Here we turn to 10 crystals that contain oxygen. Their effective electron mass, band gap and effective hole mass, as listed in the table, come from calculations with PBE performed in CP2K 2026.2. Relaxation of the crystal structures had been carried out with PBEsol before the present calculations.

```
crystal	electron mass (mₑ)	band gap (eV)	hole mass (mₑ)
Ba3NbGa3Si2O14 (P321)	0.914	3.62	3.2
LuScSi2O7 (C2)	2.282	4.76	3.1
K2WO4 (C2/m)	0.595	4.67	3.1
Zr2HfTiO8 (C2/m)	1.120	2.48	2.1
Zr3GeO8 (Cmmm)	0.697	2.31	2.0
LaY3O6 (R3)	0.565	4.32	1.8
HfGe2SnO6 (P4/mmm)	0.291	1.46	1.6
Ta2Hg2O7 (Fd-3m)	0.219	0.69	1.3
Zr2HfGeO8 (P-4m2)	0.348	1.10	1.3
Li2SnO2 (P-3m1)	0.535	0.84	0.9
```

Where the effective hole mass is larger, the band gap is usually larger too. A comparison of Zr2HfTiO8 with LaY3O6 runs the other way. With 2.1 mₑ against 1.8 mₑ, the effective hole mass of Zr2HfTiO8 is larger, while its band gap, 2.48 eV against 4.32 eV, is smaller. In general, the band gaps from PBE come out smaller than measured values.